**Band gaps across crystals of space group R3c**

This table brings together 6 crystals of space group R3c and reports their band gaps, which we compute with revPBE in GPAW. Before these calculations, the crystal structures had been relaxed with PBEsol. The calculations play no part in the mean atomic mass, which the formula already gives.

```
crystal  band gap (eV)  mean atomic mass (u)
HfZnO3           3.714                  58.4
VInO3            0.000                  42.8
ZrZnO3           3.884                  40.9
AlInO3           2.554                  38.0
AlGaO3           4.054                  28.9
ScAlO3           4.789                  24.0
```

ScAlO3 has the largest band gap in the table, 4.789 eV, and VInO3 the smallest, 0.000 eV. A larger band gap usually goes with a lower mean atomic mass, although the trend is not strict. HfZnO3 and VInO3 run against this trend: HfZnO3 has the larger band gap (3.714 eV against 0.000 eV), yet its mean atomic mass is higher, 58.4 u against 42.8 u.